### Fermi velocity and density of states near the Fermi level for a set of crystals of the CdI2 type

Calculations with FLEUR MaX-R8.1 at the PW91 level furnish the Fermi velocity and density of states near the Fermi level of the 6 crystals of the CdI2 type collected in the following table. The geometries used here are those obtained from an earlier relaxation with PBE+D3(BJ). Unlike the other columns, the mean atomic mass is fixed by the formula alone and was not calculated.

<table>
<tr><th>crystal</th><th>mean Fermi velocity (×10⁵ m/s)</th><th>mean atomic mass (u)</th><th>DOS within 0.2 eV of the Fermi level (states/eV per atom)</th></tr>
<tr><td>TiS2</td><td>3.3</td><td>37.3</td><td>0.177</td></tr>
<tr><td>TiTe2</td><td>4.6</td><td>101.0</td><td>0.473</td></tr>
<tr><td>PtSe2</td><td>4.6</td><td>117.7</td><td>0.236</td></tr>
<tr><td>HfTe2</td><td>5.1</td><td>144.6</td><td>0.302</td></tr>
<tr><td>ZrTe2</td><td>5.3</td><td>115.5</td><td>0.336</td></tr>
<tr><td>PtTe2</td><td>5.9</td><td>150.1</td><td>0.434</td></tr>
</table>

Taken as a whole, the table shows the mean atomic mass increasing with the Fermi velocity, albeit not in every case. Compare ZrTe2 with PtSe2. With 5.3 ×10⁵ m/s against 4.6 ×10⁵ m/s, ZrTe2 has a higher Fermi velocity, yet its mean atomic mass of 115.5 u is lower than the 117.7 u of PtSe2.